Using CP2K at the LDA level, the ionisation energy and minimum direct gap were computed for 6 sheets that contain gallium, and the table below reports them. These calculations start from structures relaxed in a preceding step with PBE+D3(BJ).

| crystal | form | ionisation energy (eV) | minimum direct gap (eV) |
|---|---|---|---|
| Ga3SeS2 | 3 layers | 5.629 | 1.29 |
| ZnGa2S4 | single layer | 5.276 | 1.06 |
| GaS | 3 layers | 5.819 | 1.51 |
| Ga2In2TeS3 | single layer | 5.589 | 1.00 |
| GaSbTeSe2 | 2 layers | 5.106 | 0.40 |
| GaSe | 3 layers | 5.366 | 1.10 |

Of the crystals in the table, GaS has the largest minimum direct gap, at 1.51 eV, and GaSbTeSe2 the smallest minimum direct gap, at 0.40 eV. The two properties tend to move together: where the ionisation energy is higher, the minimum direct gap is usually larger too. A counterexample appears with Ga2In2TeS3 and ZnGa2S4: with 5.589 eV against 5.276 eV, Ga2In2TeS3 has the higher ionisation energy, and still its minimum direct gap is smaller, at 1.00 eV compared with 1.06 eV.